Calculated values of density of states near the Fermi level and change in volume per atom are given below for 6 point defects in crystals that contain platinum. All were obtained with PBEsol using VASP 6.6.1.

| crystal | crystal structure | defect | DOS within 0.4 eV of the Fermi level (states/eV per atom) | change in volume (%) |
|---|---|---|---|---|
| Pt2SiGe | Pmn2_1 | 25% Ga | 0.234 | -0.64 |
| In7Pt3 | Im-3m | Cd-doped, cell of 40 atoms | 0.258 | -0.14 |
| Al6Cu2Pt | P-3m1 | 16.7% Si | 0.286 | -2.10 |
| NiPdPt2Si4 | Pm | 25% Au | 0.301 | 1.41 |
| Al2PtRu | Heusler | 12.5% Ga | 0.347 | 0.40 |
| TiPt3 | Cmmm | 12.5% Zr, −0.5% biaxial strain in the (110) plane | 0.515 | 0.63 |

The change in volume per atom ranges from -2.10 % for Al6Cu2Pt with 16.7% Si to 1.41 % for NiPdPt2Si4 with 25% Au. Where the change in volume per atom is larger, the density of states near the Fermi level is, as a rule, higher too. Against this trend, the density of states near the Fermi level of Pt2SiGe with 25% Ga (0.234 states/eV per atom) is lower than that of Al6Cu2Pt with 16.7% Si (0.286 states/eV per atom), even though the change in volume per atom of Pt2SiGe with 25% Ga (-0.64 %) is larger than that of Al6Cu2Pt with 16.7% Si (-2.10 %).